Calculated maximum gap near the Fermi level and maximum atomic spin moment of point defects in crystals that contain barium

The table below collects the maximum gap near the Fermi level and maximum atomic spin moment of 10 point defects in crystals that contain barium, all of them calculated with PBE in GPAW.

```
crystal     crystal structure                                      defect  max. gap near the Fermi level (eV)  max. spin moment of an atom (μB)
Ba2As2Se5                P2_1  As vacancy (site 4 of 4), cell of 35 atoms                               0.657                             0.147
Ba2ZrPbO6              P4/mmm                  Al-doped, cell of 40 atoms                               1.165                             0.080
BaCl2                fluorite           Cl interstitial, cell of 25 atoms                               5.164                             0.219
BaClF                  P4/nmm                                     12.5% O                               4.423                             0.469
Ba2TiO4                I4/mmm                Ti vacancy, cell of 34 atoms                               2.672                             0.352
Ba2ZrSnO6               Fm-3m                   V-doped, cell of 40 atoms                               1.942                             0.971
BaSrO2                 P4/mmm                  Cs-doped, cell of 32 atoms                               2.255                             0.094
Ba3NaRu2O9           P6_3/mmc                  La-doped, cell of 30 atoms                               0.270                             1.272
BaZrO3       cubic perovskite                   V-doped, cell of 40 atoms                               1.645                             0.919
BaTiO3                   Amm2                                    8.33% Cl                               1.921                             0.332
```

Among these crystals the maximum gap near the Fermi level is largest for the Cl interstitial in BaCl2, at 5.164 eV, and smallest for La-doped Ba3NaRu2O9, at 0.270 eV. If one sets the maximum gap near the Fermi level against the maximum atomic spin moment, no consistent pattern emerges for these crystals. Averaged over the 7 crystals that contain oxygen, the maximum gap near the Fermi level comes to 1.696 eV, compared with 3.415 eV for the remainder.